None of the numbers in this table were measured. They are the elastic constant C12, maximum atomic spin moment and elastic constant C33 of 10 crystals that contain calcium, computed with PBEsol in the unnamed plane-wave code.

```
crystal             C12 (GPa)  max. spin moment of an atom (μB)  C33 (GPa)
Ca3MnO4 (P4/mmm)           71                             4.115        236
CaLa2MnO6 (R-3)            96                             2.504        228
Ca2TiFeO6 (P4/mmm)        100                             2.474        358
Ca2Cr2O5 (P4/mmm)         190                             2.238        171
Ca2LaRuO6 (R-3)           111                             1.504        180
CaCo2O6 (P-31m)           116                             1.118        128
CaCoNiSn2 (I-4m2)          48                             0.799        128
CaCoNiGe2 (I-4m2)          47                             0.561        160
CaIr2O6 (P-31m)           134                             0.459         91
CaRh2O6 (P-31m)           128                             0.447         87
```

As a rule of thumb, the elastic constant C33 follows the maximum atomic spin moment here. A crystal whose maximum atomic spin moment is larger mostly has an elastic constant C33 that is higher. The tendency does not hold everywhere. Compared with CaCoNiGe2, CaCo2O6 has a larger maximum atomic spin moment (1.118 μB against 0.561 μB) but a lower elastic constant C33 (128 GPa against 160 GPa).